### Refractive indices at 589 nm with excitons of crystals of space group I-42d that contain nitrogen

The table below lists refractive indices at 589 nm with excitons for 10 crystals of space group I-42d that contain nitrogen, calculated with HSE06+BSE in VASP 6.6.1. Before these calculations, the structures were relaxed with r2SCAN, which is not the method used here. Unlike the other columns, the mean atomic mass was not calculated but derived from the formula.

```
crystal  mean atomic mass (u)  refractive index at 589 nm, with excitons
BeSiN2                   16.3                                       2.18
MgSiN2                   20.1                                       2.18
NaPN2                    20.5                                       2.01
CaSiN2                   24.0                                       2.26
BeGeN2                   27.4                                       2.33
CuPN2                    30.6                                       2.44
GaAlN2                   31.2                                       2.33
MgGeN2                   31.2                                       2.31
AgPN2                    41.7                                       2.33
HfGe2N4                  54.3                                       2.62
```

Of all entries, HfGe2N4 has the highest refractive index at 589 nm with excitons (2.62) and NaPN2 the lowest (2.01). The data show that a higher mean atomic mass is usually found alongside a higher refractive index at 589 nm with excitons.

Compared with MgGeN2, BeGeN2 has a higher refractive index at 589 nm with excitons, 2.33 against 2.31. Its mean atomic mass, however, is lower: 27.4 u against 31.2 u. A mean refractive index at 589 nm with excitons of 2.42 is found for the 3 crystals that contain germanium, and one of 2.25 for the others.